This page collects the calculated Fermi velocity, maximum atomic spin moment and density of states near the Fermi level of 20 crystals that contain cobalt, obtained with MS2 in VASP 6.6.1. All crystal structures had been relaxed with another method, PBEsol, before these runs.

```json
[
  {"crystal": "CoCuAg2", "structure": "Pmm2", "mean Fermi velocity (×10⁵ m/s)": 6.154, "max. spin moment of an atom (μB)": 2.0, "DOS within 0.2 eV of the Fermi level (states/eV per atom)": 0.4},
  {"crystal": "CoCu3", "structure": "R-3m", "mean Fermi velocity (×10⁵ m/s)": 6.118, "max. spin moment of an atom (μB)": 1.8, "DOS within 0.2 eV of the Fermi level (states/eV per atom)": 0.4},
  {"crystal": "FeCoNiPd", "structure": "Pmmm", "mean Fermi velocity (×10⁵ m/s)": 5.881, "max. spin moment of an atom (μB)": 3.0, "DOS within 0.2 eV of the Fermi level (states/eV per atom)": 0.3},
  {"crystal": "FeCoNiPt", "structure": "Pmmm", "mean Fermi velocity (×10⁵ m/s)": 5.688, "max. spin moment of an atom (μB)": 3.0, "DOS within 0.2 eV of the Fermi level (states/eV per atom)": 0.4},
  {"crystal": "FeCo", "structure": "Cmmm", "mean Fermi velocity (×10⁵ m/s)": 5.430, "max. spin moment of an atom (μB)": 2.6, "DOS within 0.2 eV of the Fermi level (states/eV per atom)": 0.5},
  {"crystal": "InCoAu2", "structure": "P3m1", "mean Fermi velocity (×10⁵ m/s)": 4.963, "max. spin moment of an atom (μB)": 1.8, "DOS within 0.2 eV of the Fermi level (states/eV per atom)": 0.4},
  {"crystal": "CoHgSeO", "structure": "P3m1", "mean Fermi velocity (×10⁵ m/s)": 4.885, "max. spin moment of an atom (μB)": 2.1, "DOS within 0.2 eV of the Fermi level (states/eV per atom)": 0.5},
  {"crystal": "MnGa2Co", "structure": "P4/mmm", "mean Fermi velocity (×10⁵ m/s)": 4.841, "max. spin moment of an atom (μB)": 2.4, "DOS within 0.2 eV of the Fermi level (states/eV per atom)": 0.4},
  {"crystal": "FeCo", "structure": "CsCl type", "mean Fermi velocity (×10⁵ m/s)": 4.722, "max. spin moment of an atom (μB)": 2.9, "DOS within 0.2 eV of the Fermi level (states/eV per atom)": 0.6},
  {"crystal": "CoNiCuPt", "structure": "Pmmm", "mean Fermi velocity (×10⁵ m/s)": 4.710, "max. spin moment of an atom (μB)": 2.0, "DOS within 0.2 eV of the Fermi level (states/eV per atom)": 0.6},
  {"crystal": "CoRh", "structure": "WC type", "mean Fermi velocity (×10⁵ m/s)": 4.157, "max. spin moment of an atom (μB)": 2.1, "DOS within 0.2 eV of the Fermi level (states/eV per atom)": 0.9},
  {"crystal": "CoPt", "structure": "R-3m", "mean Fermi velocity (×10⁵ m/s)": 4.047, "max. spin moment of an atom (μB)": 2.0, "DOS within 0.2 eV of the Fermi level (states/eV per atom)": 1.1},
  {"crystal": "Co2NCl", "structure": "P3m1", "mean Fermi velocity (×10⁵ m/s)": 3.567, "max. spin moment of an atom (μB)": 1.8, "DOS within 0.2 eV of the Fermi level (states/eV per atom)": 0.5},
  {"crystal": "MnCoNiPt", "structure": "Pmmm", "mean Fermi velocity (×10⁵ m/s)": 3.533, "max. spin moment of an atom (μB)": 3.4, "DOS within 0.2 eV of the Fermi level (states/eV per atom)": 0.8},
  {"crystal": "FeCoNi2", "structure": "I-4m2", "mean Fermi velocity (×10⁵ m/s)": 3.354, "max. spin moment of an atom (μB)": 2.8, "DOS within 0.2 eV of the Fermi level (states/eV per atom)": 0.7},
  {"crystal": "CoNi2Cu", "structure": "I-4m2", "mean Fermi velocity (×10⁵ m/s)": 3.332, "max. spin moment of an atom (μB)": 1.9, "DOS within 0.2 eV of the Fermi level (states/eV per atom)": 0.7},
  {"crystal": "Co2RhMo", "structure": "P3m1", "mean Fermi velocity (×10⁵ m/s)": 3.308, "max. spin moment of an atom (μB)": 1.9, "DOS within 0.2 eV of the Fermi level (states/eV per atom)": 0.9},
  {"crystal": "CoNiPtRu", "structure": "Pmmm", "mean Fermi velocity (×10⁵ m/s)": 3.233, "max. spin moment of an atom (μB)": 2.1, "DOS within 0.2 eV of the Fermi level (states/eV per atom)": 1.0},
  {"crystal": "AlCoNiPt", "structure": "Pmmm", "mean Fermi velocity (×10⁵ m/s)": 3.232, "max. spin moment of an atom (μB)": 1.6, "DOS within 0.2 eV of the Fermi level (states/eV per atom)": 0.6},
  {"crystal": "MnCoPb", "structure": "half-Heusler", "mean Fermi velocity (×10⁵ m/s)": 2.881, "max. spin moment of an atom (μB)": 3.9, "DOS within 0.2 eV of the Fermi level (states/eV per atom)": 1.1}
]
```

The maximum atomic spin moment ranges from 1.6 μB for AlCoNiPt to 3.9 μB for MnCoPb. No clear trend connects maximum atomic spin moment with density of states near the Fermi level in this table.